# Table of density of states near the Fermi level and work function for films with (010) faces

PBEsol calculations in GPAW 26.7.0 give the density of states near the Fermi level and work function of the 10 films with (010) faces listed here. All structures had first been relaxed, using PBE.

| crystal | crystal structure | film | DOS within 0.2 eV of the Fermi level (states/eV per atom) | work function (eV) |
|---|---|---|---|---|
| ZrHfSi2(010) | Pmc2_1 | 5.3 Å | 1.0 | 4.04 |
| TiSi(010) | Pnma | 7.3 Å | 0.7 | 4.01 |
| VMoH(010) | Cm | 4.7 Å | 0.9 | 4.01 |
| Nb3CN2(010) | Immm | 8.8 Å | 0.5 | 3.42 |
| Co2Rh(010) | Immm | 7.2 Å | 1.5 | 4.71 |
| VMoGe4(010) | P2_1/m | 5.2 Å | 0.9 | 4.62 |
| Zr3TiN2(010) | Amm2 | 11.5 Å | 0.8 | 3.39 |
| BaSr2LaMg4(010) | – | 8 Å, La at the surface | 1.1 | 2.55 |
| CuAgS2(010) | P2_1/c | 9.5 Å | 0.7 | 5.56 |
| ZrSi(010) | Cmcm | 14.9 Å | 0.7 | 3.30 |

Across this table, work function and density of states near the Fermi level are not clearly related.